Listed here are the mean nearest-neighbour distance, formation energy and density of 17 crystals that contain hafnium. Each value was computed with r2SCAN in VASP 6.6.1.

| crystal | mean nearest-neighbour distance (Å) | formation energy (eV/atom) | density (g/cm³) |
|---|---|---|---|
| HfIn2CdO6 (P-6m2) | 2.0713 | -2.052 | 7.39 |
| SrHf5 (P2/m) | 3.0552 | 0.397 | 10.76 |
| HfPt4Ge (P-6m2) | 2.6465 | -0.605 | 17.53 |
| HfVO4 (P-4m2) | 1.9689 | -3.097 | 8.00 |
| HfPtTe2Se2 (P2/m) | 2.6416 | -0.716 | 8.07 |
| CaHfN2 (P4/nmm) | 2.1120 | -1.692 | 6.54 |
| ZrHfN2 (P4/nmm) | 2.2414 | -1.987 | 10.49 |
| Zr5HfSi2O16 (I-4m2) | 1.8985 | -3.597 | 6.21 |
| Hf3Mo3C2N4 (P3m1) | 2.2144 | -0.794 | 11.15 |
| ZrHfPb2O6 (P4/mmm) | 2.2305 | -2.786 | 9.19 |
| HfNbW2Mo4 (P4/mmm) | 2.7682 | -0.089 | 12.91 |
| Hf2NbIrO8 (Cmm2) | 2.0122 | -2.909 | 8.94 |
| Hf8C3N3 (Cm) | 2.2382 | -1.371 | 13.10 |
| Sr2HfCrO6 (Fm-3m) | 2.1043 | -3.192 | 6.71 |
| Hf2WC3 (I4/mmm) | 2.2210 | -0.716 | 13.73 |
| ZrHfNbN3 (P3m1) | 2.2282 | -1.727 | 9.80 |
| HfRhGe (P-62m) | 2.6034 | -0.935 | 12.06 |

The density is highest for HfPt4Ge (17.53 g/cm³) and lowest for Zr5HfSi2O16 (6.21 g/cm³). A higher density goes with a higher formation energy in most cases here. Hf2NbIrO8 and CaHfN2 go against this. The density of Hf2NbIrO8 is higher, 8.94 g/cm³ against 6.54 g/cm³. Yet its formation energy is lower, -2.909 eV/atom against -1.692 eV/atom.